Using the unnamed code with r2SCAN, we calculated the refractive index, Poisson's ratio and static permittivity of 8 crystals that contain sulfur. The table summarises these values.

| crystal | structure | long-wavelength refractive index | Poisson's ratio | static relative permittivity |
|---|---|---|---|---|
| Y2S3 | P-3m1 | 2.511 | 0.393 | 20.6 |
| AgGaS2 | P3m1 | 2.948 | 0.379 | 32.9 |
| ZnCdSeS | Pmm2 | 2.451 | 0.341 | 9.5 |
| BeCd3Se2S2 | Cmm2 | 2.426 | 0.339 | 9.5 |
| Be2CdHgS4 | P3m1 | 2.426 | 0.319 | 10.8 |
| ZnS | P6_3mc | 2.329 | 0.303 | 8.5 |
| InPS4 | I-4 | 2.262 | 0.252 | 8.5 |
| Ca2Mg4TeS5 | C2/m | 2.294 | 0.233 | 17.3 |

- Crystals with a higher Poisson's ratio mostly have a higher refractive index as well, although this is a tendency rather than a strict rule.
- Not every pair follows this. Although Y2S3 has a higher Poisson's ratio than AgGaS2 (0.393 against 0.379), its refractive index is lower (2.511 against 2.948).
- For the Poisson's ratio, the two extremes are Y2S3, at 0.393, and Ca2Mg4TeS5, at 0.233.

A word of caution: such calculations say nothing about whether all of these crystals can be made, and some of them exist only on paper.